The maximum atomic spin moment and gap between filled and empty levels of point defects in crystals that contain oxygen

Calculations with r2SCAN+rVV10 in the unnamed code provide the maximum atomic spin moment and gap between filled and empty levels of the 13 point defects in crystals that contain oxygen gathered in the table below. It should be said that the structures were not relaxed in these calculations but had been relaxed beforehand with PBEsol.

```
crystal    crystal structure                                               defect  max. spin moment of an atom (μB)  gap between filled and empty levels (eV)
ScTaPb2O6               Amm2                           In-doped, cell of 40 atoms                               0.2                                     0.826
ScAl3O6                   R3                            F-doped, cell of 40 atoms                               0.2                                     0.000
ZnSi2SnO7                 C2                            B-doped, cell of 33 atoms                               0.3                                     0.514
ZrHfO4                  Pmmn                           Ta-doped, cell of 48 atoms                               0.4                                     0.131
Li2CrO4                 Cmcm                    Li interstitial, cell of 29 atoms                               0.4                                     0.000
ZnAg2O4             I4_1/amd                    Cu interstitial, cell of 29 atoms                               0.4                                     0.000
LaLuY2O6                  Pm            Y vacancy (4-fold site), cell of 29 atoms                               0.6                                     0.000
Li3AsO4               Pmn2_1                            N-doped, cell of 32 atoms                               0.6                                     1.503
SrSc2ZrO6             Pmc2_1                         Sc vacancy, cell of 39 atoms                               0.7                                     0.394
Zn2PHO5                  P-1                           Cu-doped, cell of 36 atoms                               0.7                                     1.459
TiNi4GeO8              F-43m                                              12.5% N                               1.6                                     0.000
NiSb2O4             P4_2/mbc  O vacancy (next to 2 Ni and 1 Sb), cell of 27 atoms                               1.6                                     0.276
Ti2CoNiO6                 R3           Ti vacancy (site 2 of 2), cell of 39 atoms                               2.8                                     0.741
```

No clear connection between the maximum atomic spin moment and the gap between filled and empty levels can be made out in this table.